# Table of outward shift of the neighbours and gap between filled and empty levels for selenium vacancies

I ran r2SCAN+D3(BJ) calculations in the unnamed code for 18 selenium vacancies. The table gives their outward shift of the neighbours and gap between filled and empty levels.

| crystal | crystal structure | defect | mean outward shift of neighbours (Å) | gap between filled and empty levels (eV) |
|---|---|---|---|---|
| Se | P3_221 | Se vacancy, cell of 26 atoms | −0.332 | 0.33 |
| Zn4CdTeSe4 | R3m | Se vacancy (site 1 of 4), cell of 29 atoms | −0.078 | 0.12 |
| Hf2SeS3 | P3m1 | Se vacancy, cell of 23 atoms | −0.003 | 0.08 |
| WMoSe2S2 | P3m1 | Se vacancy (site 2 of 4), cell of 35 atoms | −0.064 | 0.48 |
| Mo4TeSe4S3 | Pm | Se vacancy (site 1 of 4), cell of 23 atoms | −0.042 | 0.10 |
| MoSe2 | P6_3/mmc | Se vacancy, cell of 23 atoms | −0.043 | 0.28 |
| Li2In2SeS3 | C2 | Se vacancy, cell of 47 atoms | −0.137 | 2.59 |
| Al4Se3S | P3m1 | Se vacancy (site 1 of 3), cell of 31 atoms | −0.202 | 0.90 |
| InSe | R3m | Se vacancy (site 2 of 2), cell of 27 atoms | −0.319 | 0.86 |
| W2Se3S | P3m1 | Se vacancy (site 1 of 3), cell of 23 atoms | −0.076 | 0.68 |
| MoSeS | P-6m2 | Se vacancy, cell of 23 atoms | −0.050 | 0.39 |
| Bi4Te3Se3 | R3m | Se vacancy (site 1 of 3), cell of 29 atoms | −0.112 | 0.14 |
| Hf5Se9S | P3m1 | Se vacancy (site 5 of 9), cell of 44 atoms | 0.325 | 0.00 |
| Hf3Se5S | Cm | Se vacancy (site 1 of 5), cell of 26 atoms | 0.298 | 0.00 |
| TeSe | P2 | Se vacancy (next to 1 Se and 1 Te), cell of 23 atoms | −0.081 | 0.00 |
| WMo3Se6S2 | Cm | Se vacancy (site 5 of 6), cell of 23 atoms | −0.044 | 0.17 |
| Hf4TiSe10 | P-3m1 | Se vacancy (site 5 of 5), cell of 44 atoms | 0.302 | 0.00 |
| WMo3Se8 | P-6m2 | Se vacancy (site 3 of 4), cell of 35 atoms | −0.018 | 0.33 |

- Crystals with a larger gap between filled and empty levels mostly have a smaller outward shift of the neighbours. It is a tendency, not a strict rule.
- Compare the Se vacancy in WMo3Se8 with the Se vacancy in TeSe. The Se vacancy in WMo3Se8 has the larger gap between filled and empty levels of the two, 0.33 eV against 0.00 eV. Its outward shift of the neighbours is still larger, −0.018 Å against −0.081 Å.
- The Se vacancy in MoSeS and the Se vacancy in Bi4Te3Se3 form a further exception. The Se vacancy in MoSeS has 0.39 eV for its gap between filled and empty levels and the Se vacancy in Bi4Te3Se3 has 0.14 eV, so the gap between filled and empty levels of the Se vacancy in MoSeS is larger. Even so, the Se vacancy in MoSeS has an outward shift of the neighbours of −0.050 Å, which is larger than the −0.112 Å of the Se vacancy in Bi4Te3Se3.
- The outward shift of the neighbours of the Se vacancy in Hf5Se9S is the largest here, 0.325 Å. The outward shift of the neighbours of the Se vacancy in Se is the smallest, −0.332 Å.